**Mean nearest-neighbour distance, transverse speed of sound and elastic constant C44 for crystals that contain oxygen**

For 18 crystals that contain oxygen, the table reports mean nearest-neighbour distance, transverse speed of sound and elastic constant C44. All entries come from PBEsol calculations run in the unnamed plane-wave code. Calculations of this kind do not show whether all of these crystals can be made. Some exist only on paper.

```
crystal       structure  mean nearest-neighbour distance (Å)  transverse speed of sound (km/s)  C44 (GPa)
HfZn2SiO6            R3                                 1.86                               3.8      107.2
Ba3HfSn2O9        P-3m1                                 2.23                               3.6      101.2
SrCaO2           P4/mmm                                 2.48                               3.9       63.4
Sr2TiNbO6        P4/mmm                                 2.12                               4.3       86.6
Ba3Zr2HfO9        P-3m1                                 2.26                               3.8      111.5
KSrNb2O6         P4/mmm                                 2.16                               4.5       83.9
Ba2Ca3As2O2      I4/mmm                                 2.68                               2.6       21.7
ScGaO3              R-3                                 1.97                               4.0       84.4
Ca2TiFeO6        P4/mmm                                 2.02                               4.9       96.4
TiO2             P3_221                                 1.81                               2.4        8.0
MgZn5O6            P3m1                                 1.97                               2.8       37.8
Th2SbIO2           P4mm                                 2.67                               2.4       66.7
Ba2TiSiO6         Fm-3m                                 2.05                               4.4      162.8
TiZn4SiO8         F-43m                                 1.84                               3.3       73.9
LaAg2BiSe2O2       P4mm                                 2.53                               2.0       25.2
ZnO            wurtzite                                 1.97                               2.7       36.0
Mg2TiSnO6            R3                                 1.97                               4.1       72.2
TaMoCO             P3m1                                 2.16                               2.9       78.2
```

Across the table, transverse speed of sound mostly increases along with elastic constant C44, so a higher elastic constant C44 tends to mean a higher transverse speed of sound. Consider Ba3Zr2HfO9 and KSrNb2O6. Although the elastic constant C44 of Ba3Zr2HfO9 is higher (111.5 GPa against 83.9 GPa), its transverse speed of sound is lower: 3.8 km/s against 4.5 km/s.

Values of transverse speed of sound range from 2.0 km/s for LaAg2BiSe2O2 up to 4.9 km/s for Ca2TiFeO6. Of the entries, 3 contain strontium. Their mean transverse speed of sound is 4.2 km/s, against 3.3 km/s for the remainder.